For 9 crystals of space group I4/mcm, the Sommerfeld coefficient, maximum lasting d-shell moment and quasiparticle mass enhancement were calculated with PBEsol+DMFT in w2dynamics 1.1.5 on the bands of Quantum ESPRESSO 7.5. The values are given below. Relaxation of the structures had been done with PBEsol in advance. DMFT describes the paramagnet at 600 K.

```
crystal,Sommerfeld coefficient γ (mJ/(K²·mol of atoms)),max. lasting moment of a d shell (μB),mass enhancement
MnGe2,7.661,1.154,2.42
FeGe2,8.672,0.789,2.28
Fe2B,11.796,0.857,2.10
CaMoO3,1.867,0.620,1.63
Mn2C,5.393,0.508,1.61
SrMoO3,1.225,0.452,1.46
In2Co,2.048,0.231,1.40
CoGe2,1.308,0.112,1.24
In2Rh,1.093,0.049,1.05
```

As a rule, the maximum lasting d-shell moment rises with the quasiparticle mass enhancement in this table. Against the tendency, the maximum lasting d-shell moment of FeGe2 is smaller than that of Fe2B (0.789 μB against 0.857 μB), although FeGe2 has the larger quasiparticle mass enhancement (2.28 against 2.10). Of all entries, the maximum lasting d-shell moment is largest for MnGe2, at 1.154 μB, and smallest for In2Rh, at 0.049 μB.